Calculations with r2SCAN in VASP 6.6.1 supply the volume per atom, formation energy and density of states near the Fermi level of the 11 crystals that contain mercury gathered in the following table. The mean atomic mass in the table is not a result of the calculations but follows from the formula.

```
crystal                    volume per atom (Å³)  mean atomic mass (u)  formation energy (eV/atom)  DOS within 0.2 eV of the Fermi level (states/eV per atom)
AlHg2 (I4/mmm)                            21.51                   143                       0.219                                                       0.37
Al5Hg (P-6m2)                             17.62                    56                       0.150                                                       0.39
ZnHg3Te4 (Cmmm)                           27.75                   147                      −0.087                                                       0.43
HgSn2Pb2Te5 (P4mm)                        31.76                   149                      −0.153                                                       0.27
Hg4PbSe2S3 (I4mm)                         23.51                   126                      −0.156                                                       0.28
Hg2SnTe2Se (P-3m1)                        27.72                   142                      −0.157                                                       0.27
HgO (I4/mmm)                              14.49                   108                      −0.245                                                       0.35
CdHg2SnSe4 (Pmmm)                         24.28                   119                      −0.332                                                       0.19
HgPb2Te2Se (I4/mmm)                       32.27                   158                      −0.348                                                       0.17
HgPb2Se3 (Immm)                           27.60                   142                      −0.465                                                       0.08
BeHgF3 (cubic perovskite)                 10.64                    53                      −2.098                                                       0.35
```

A higher density of states near the Fermi level is, for the most part, accompanied by a higher formation energy. An exception appears with HgO and HgSn2Pb2Te5. Although HgO has the higher density of states near the Fermi level (0.35 states/eV per atom against 0.27 states/eV per atom), its formation energy of −0.245 eV/atom is lower than the −0.153 eV/atom of HgSn2Pb2Te5. Of the crystals listed, ZnHg3Te4 has the highest density of states near the Fermi level, 0.43 states/eV per atom, and HgPb2Se3 the lowest, 0.08 states/eV per atom. The 5 crystals that contain selenium have a mean density of states near the Fermi level of 0.20 states/eV per atom, the others one of 0.36 states/eV per atom.